### Computed lattice parameter c, Young's modulus and Debye temperature across crystals of space group Cc that contain selenium

Set: 6 crystals of space group Cc that contain selenium. Quantities: lattice parameter c, Young's modulus and Debye temperature. Source: PBEsol calculations in VASP.

```
crystal   c (Å)  Young's modulus (GPa)  elastic Debye temperature (K)
SiSe2     10.17                   33.8                         209.37
BaSeS      9.16                   33.9                         178.46
AlInSe3    6.74                   40.4                         204.89
Ga2TeSeS   7.11                   44.1                         216.25
AlGaSe3    6.62                   53.5                         248.43
GaCuSeS    6.59                   89.1                         317.18
```

- In most cases, where the Young's modulus is higher, the lattice parameter c is smaller.
- Ga2TeSeS goes against this. Its Young's modulus is higher than that of AlInSe3 (44.1 GPa against 40.4 GPa). Yet its lattice parameter c is larger (7.11 Å against 6.74 Å).
- The Young's modulus is highest for GaCuSeS and lowest for SiSe2. The two values are 89.1 GPa and 33.8 GPa.